### Results for films that contain oxygen: maximum atomic spin moment and mean nearest-neighbour distance

This table gives computed maximum atomic spin moment and mean nearest-neighbour distance for 8 films that contain oxygen. The calculations used PBE as implemented in VASP 6.6.1.

```
crystal        crystal structure    film  max. spin moment of an atom (μB)  mean nearest-neighbour distance (Å)
MgCu2O3(010)                Pmmn  14.3 Å                              0.34                                 1.96
TiTaO4(010)                 Cmmm  13.6 Å                              0.57                                 1.98
VO2(100)                  rutile  11.5 Å                              1.30                                 1.86
HfVO4(010)                  Cmmm  10.0 Å                              1.31                                 1.95
Sr2FeO4(001)              I4/mmm   6.2 Å                              2.77                                 2.12
KNdO2(11-20)                R-3m   5.4 Å                              2.85                                 2.38
MnNiO2(110)               P4/mmm   6.5 Å                              4.26                                 2.10
LiMnAsO4(100)                I-4   5.0 Å                              4.40                                 1.78
```

KNdO2(11-20) has the largest mean nearest-neighbour distance in the table, at 2.38 Å. LiMnAsO4(100) has the smallest, at 1.78 Å. The table gives no clear link between the mean nearest-neighbour distance and the maximum atomic spin moment.